## Calculated density of states near the Fermi level and mean nearest-neighbour distance of crystals of space group C2/m that contain selenium

The table lists the density of states near the Fermi level and mean nearest-neighbour distance of 14 crystals of space group C2/m that contain selenium, calculated with LDA in CP2K. The mean atomic mass is independent of the calculations, being determined by the formula.

\begin{tabular}{lrrr}
\hline
crystal & DOS within 0.2 eV of the Fermi level (states/eV per atom) & mean nearest-neighbour distance (Å) & mean atomic mass (u) \\
\hline
Hg2TeSe & 0.4 & 2.8241 & 152 \\
InSbTe2Se & 0.3 & 2.9048 & 114 \\
Cd2TeSe & 0.3 & 2.8075 & 108 \\
Ga2Sb2Te3Se3 & 0.3 & 2.7111 & 100 \\
Ga2Te2Se & 0.3 & 2.5737 & 95 \\
HgSe3N & 0.4 & 2.0407 & 90 \\
Ga4Te3Se3 & 0.3 & 2.6150 & 90 \\
ZrSnSe4 & 0.3 & 2.6723 & 88 \\
TiSnSe4 & 0.3 & 2.5688 & 80 \\
CdSe3N & 0.3 & 2.0500 & 73 \\
TiSnSe2S2 & 0.3 & 2.5000 & 65 \\
CrPSe3 & 0.4 & 2.3509 & 64 \\
ZnSe3N & 0.2 & 2.0150 & 63 \\
V2SeS & 1.0 & 2.3397 & 53 \\
\hline
\end{tabular}

Ordered by mean nearest-neighbour distance, the crystals fall roughly into the same order of mean atomic mass. The trend does not hold for TiSnSe2S2 relative to HgSe3N. The mean nearest-neighbour distance is larger for TiSnSe2S2 (2.5000 Å) than for HgSe3N (2.0407 Å), while the mean atomic mass is lower for TiSnSe2S2 (65 u) than for HgSe3N (90 u). The smallest mean nearest-neighbour distance, 2.0150 Å, belongs to ZnSe3N, and the largest, 2.9048 Å, to InSbTe2Se. With a mean nearest-neighbour distance of 2.8241 Å, Hg2TeSe nearly matches Cd2TeSe at 2.8075 Å, yet the mean atomic mass differs markedly, 152 u against 108 u. Moving down the group gives no uniform change in mean nearest-neighbour distance: ZnSe3N 2.0150 Å, CdSe3N 2.0500 Å, HgSe3N 2.0407 Å.